# Table of electron affinity and band gap: films with (110) faces that contain selenium

This table holds calculated electron affinity and band gap for 7 films with (110) faces that contain selenium. The method is PBEsol, and the program is GPAW 26.7.0. All crystal structures had first been relaxed with PBE.

| crystal | crystal structure | film | electron affinity (eV) | band gap (eV) |
|---|---|---|---|---|
| Na2Se(110) | – | 10 Å, Na at the surface | 2.6 | 2.00 |
| NaLiSe(110) | – | 10 Å, Li at the surface | 3.0 | 2.23 |
| Pb3SeS2(110) | I4/mmm | 6.1 Å | 3.1 | 1.37 |
| MgSe(110) | rock salt | 3.9 Å | 3.8 | 1.71 |
| InCuSe2(110) | I-42d | 4.2 Å | 4.1 | 1.21 |
| Cd2TeSe(110) | – | 9 Å, Se at the surface | 4.5 | 1.06 |
| NaAgSe(110) | – | 10 Å, Ag at the surface | 5.1 | 0.48 |

The largest band gap belongs to NaLiSe(110) (2.23 eV), the smallest to NaAgSe(110) (0.48 eV). Crystals with a larger electron affinity mostly have a smaller band gap. NaLiSe(110) and Na2Se(110) break the pattern. The electron affinity of NaLiSe(110) is larger (3.0 eV against 2.6 eV), but its band gap is larger (2.23 eV against 2.00 eV).